Calculated minimum direct gaps for 13 crystals that contain titanium. Method: r2SCAN. Code: Quantum ESPRESSO 7.5. Before these runs, all structures were relaxed with PBEsol. The mean atomic mass column comes from the formula, not from the calculations.

```
crystal,minimum direct gap (eV),mean atomic mass (u)
Ba3TiO5 (I4/mcm),3.139,60.0
Ba2HfTiO6 (Fm-3m),2.942,59.7
Sr2TiBr2N2 (I4/mmm),0.745,58.7
Ba2ZrTiO6 (Amm2),3.662,51.0
Zr2HfTiO8 (P-42m),4.003,44.7
RbKTiCl6 (F-43m),2.569,42.8
SrTiN2 (P4/nmm),1.165,40.9
ZrTiO4 (I-4m2),3.113,33.8
TiZnO3 (Imma),2.494,32.2
TiMnO3 (R-3),2.004,30.2
TiO2 (Pbca),2.838,26.6
TiO2 (P4_2/mnm),2.374,26.6
TiO2 (Pbcn),3.242,26.6
```

For minimum direct gap, Zr2HfTiO8 is at the top with 4.003 eV and Sr2TiBr2N2 at the bottom with 0.745 eV. No clear link between mean atomic mass and minimum direct gap in this table.